**Table of mean nearest-neighbour distance, band gap and refractive index at 589 nm: crystals that contain niobium**

This table holds the mean nearest-neighbour distance, band gap and refractive index at 589 nm of 12 crystals that contain niobium, calculated with r2SCAN in VASP.

```
crystal	structure	mean nearest-neighbour distance (Å)	band gap (eV)	refractive index at 589 nm
TaNbAl2O8	P2	1.8933	3.77	2.24
Rb2KNb3O9	P3m1	2.0680	2.90	2.35
NaNbO3	P4mm	2.0293	2.16	2.33
Nb2MoO8	Cmm2	1.8425	1.62	2.65
Ta3NbAl12	Im-3m	2.8039	0.00	1.47
Nb5Si3	P6_3/mcm	2.6079	0.00	3.68
NbCo2Ag	Heusler	2.5945	0.00	3.60
NbPbO3	cubic perovskite	2.1972	0.00	0.46
Ti3NbAl12	Im-3m	2.7862	0.00	3.06
Ba2HfNbO6	P4/mmm	2.2286	0.00	1.75
NbSnPb2O6	P4/mmm	2.1930	0.00	1.88
Zr2TiNbN2	Amm2	2.1524	0.00	3.26
```

There is no clear tendency linking refractive index at 589 nm and band gap among these entries. Averaged over the 7 crystals that contain oxygen, the refractive index at 589 nm is 1.95. For the rest it is 3.01. The refractive index at 589 nm ranges from 0.46 for NbPbO3 to 3.68 for Nb5Si3. I keep in mind that calculations like these say nothing about whether each crystal can be made, and some exist only on paper.